Computed transverse speed of sound and Poisson's ratio of crystals of space group R3m

The following transverse speed of sound and Poisson's ratio of 15 crystals of space group R3m were calculated with the unnamed code at the r2SCAN level.

| crystal | transverse speed of sound (km/s) | Poisson's ratio |
|---|---|---|
| Cu3AgSO | 1.29 | 0.42 |
| ZnCdO2 | 1.94 | 0.41 |
| Hg2TeSe | 1.30 | 0.36 |
| Cd2TeSe | 1.61 | 0.35 |
| CdTe | 1.56 | 0.35 |
| Cd3HgTe3S | 1.54 | 0.34 |
| MgTe | 1.89 | 0.34 |
| GaCdBiTe | 1.73 | 0.30 |
| Zn2TeSe | 2.23 | 0.29 |
| Sn4Te3S5 | 1.89 | 0.29 |
| TaNbMoC2 | 3.75 | 0.28 |
| GaIn3As2P2 | 2.62 | 0.28 |
| CsClO3 | 1.62 | 0.27 |
| GaInP2 | 3.10 | 0.26 |
| Ge4TeSe3 | 1.94 | 0.24 |

Crystals with a higher transverse speed of sound mostly have a lower Poisson's ratio, though not without exception. ZnCdO2 and Cd3HgTe3S go against this tendency: ZnCdO2 has the higher transverse speed of sound (1.94 km/s against 1.54 km/s), yet its Poisson's ratio is higher (0.41 against 0.34). The Poisson's ratio ranges from 0.24 for Ge4TeSe3 to 0.42 for Cu3AgSO. In Zn2TeSe 0.29, Cd2TeSe 0.35, Hg2TeSe 0.36, one element moves down its group and the Poisson's ratio rises throughout. Cd2TeSe and CsClO3 nearly match in transverse speed of sound, at 1.61 km/s and 1.62 km/s, while their Poisson's ratios of 0.35 and 0.27 are well apart.